What follows is a table of surface energy, work function and mean nearest-neighbour distance for 9 films that contain antimony, all of it calculated with PBEsol in VASP 6.6.1.

```
crystal            crystal structure    film  surface energy (J/m²)  work function (eV)  mean nearest-neighbour distance (Å)
In4AuPdSb4(010)                 C222   5.9 Å                    0.5                 4.1                                 2.78
TiGaSb(100)                     Fdd2   5.3 Å                    0.9                 4.5                                 2.60
GaIn2Sb3(010)                   Imm2   6.8 Å                    0.5                 4.5                                 2.74
TiGeSb(100)                   P4/nmm   9.2 Å                    1.5                 4.3                                 2.70
SnSb(100)                       Pmna  12.0 Å                    0.4                 4.2                                 2.98
Ru3Sb(111)                Cu3Au type   9.0 Å                    1.4                 4.6                                 2.65
InAlSb2(010)                      Cm   8.4 Å                    0.5                 4.4                                 2.78
Lu2Pt2BiSb(11-20)                R3m   4.6 Å                    1.2                 3.6                                 2.66
InNi2Sb(100)                  Pmn2_1   5.8 Å                    1.3                 4.6                                 2.53
```

Crystals with a higher surface energy mostly turn out to have a smaller mean nearest-neighbour distance. TiGeSb(100) and TiGaSb(100) break the pattern. With 1.5 J/m², TiGeSb(100) has the higher surface energy (against 0.9 J/m² for TiGaSb(100)), while its mean nearest-neighbour distance of 2.70 Å is larger than the 2.60 Å of TiGaSb(100). Of all the crystals in the table, SnSb(100) has the largest mean nearest-neighbour distance, 2.98 Å. The smallest mean nearest-neighbour distance, 2.53 Å, belongs to InNi2Sb(100).